## Computed effective hole mass, mean nearest-neighbour distance and band gap for single layers

Computed with PBE (VASP): effective hole mass, mean nearest-neighbour distance and band gap for 8 single layers.

| crystal | hole mass (mₑ) | mean nearest-neighbour distance (Å) | band gap (eV) |
|---|---|---|---|
| PdPtTe2Se2 | 0.75 | 2.5141 | 1.249 |
| Hf2TiSe2S4 | 0.18 | 2.5200 | 0.381 |
| YInSe2Cl2 | 0.95 | 2.5948 | 2.436 |
| Cd2PI | 0.13 | 2.6356 | 0.597 |
| GaSb3Te4Se2 | 0.53 | 2.7667 | 0.576 |
| Bi4TeS5 | 1.07 | 2.8205 | 1.043 |
| InSb3Te4Se2 | 0.54 | 2.9186 | 0.510 |
| SbI3 | 1.73 | 3.0576 | 2.217 |

SbI3 has the largest effective hole mass (1.73 mₑ), Cd2PI the smallest (0.13 mₑ). Where the effective hole mass is larger, the band gap is mostly larger as well. InSb3Te4Se2 and Cd2PI go against this: InSb3Te4Se2 has the larger effective hole mass (0.54 mₑ vs 0.13 mₑ), yet its band gap is smaller (0.510 eV vs 0.597 eV).